Debye temperature and Young's modulus across a set of crystals that contain tin

Each row of the table is one of 11 crystals that contain tin, and the columns give the Debye temperature and Young's modulus. These values were obtained by calculation with PBE in VASP.

<table>
<tr><th>crystal</th><th>elastic Debye temperature (K)</th><th>Young's modulus (GPa)</th></tr>
<tr><td>CsRbSnI6 (F-43m)</td><td>83.0</td><td>9.1</td></tr>
<tr><td>Ge2SnPb (P-4m2)</td><td>196.9</td><td>55.4</td></tr>
<tr><td>K2Sn2SbP (P3m1)</td><td>198.7</td><td>36.0</td></tr>
<tr><td>K2SnF6 (P-3m1)</td><td>214.1</td><td>24.6</td></tr>
<tr><td>SnTe (rock salt)</td><td>216.0</td><td>67.1</td></tr>
<tr><td>SnS2 (Fd-3m)</td><td>278.6</td><td>61.3</td></tr>
<tr><td>SnSiO4 (C222_1)</td><td>284.0</td><td>36.4</td></tr>
<tr><td>Sc3SnB (Pm-3m)</td><td>479.8</td><td>162.4</td></tr>
<tr><td>Si7Sn (P-43m)</td><td>500.0</td><td>131.3</td></tr>
<tr><td>Si10GeSn (Cm)</td><td>510.2</td><td>136.6</td></tr>
<tr><td>KLaSn2O6 (Fm-3m)</td><td>513.6</td><td>214.8</td></tr>
</table>

As a rough rule, crystals with a higher Debye temperature also tend to have a higher Young's modulus. The trend breaks for K2SnF6 and Ge2SnPb: K2SnF6 has a higher Debye temperature (214.1 K, against 196.9 K for Ge2SnPb), but the Young's modulus of K2SnF6 is lower, at 24.6 GPa against 55.4 GPa.

A second case worth looking at involves SnSiO4 and SnTe. Here SnSiO4 has the higher Debye temperature, with 284.0 K against 216.0 K for SnTe. Its Young's modulus, however, is lower, at 36.4 GPa compared with 67.1 GPa for SnTe. Of all the crystals listed, KLaSn2O6 has the highest Young's modulus and CsRbSnI6 the lowest Young's modulus, with 214.8 GPa and 9.1 GPa.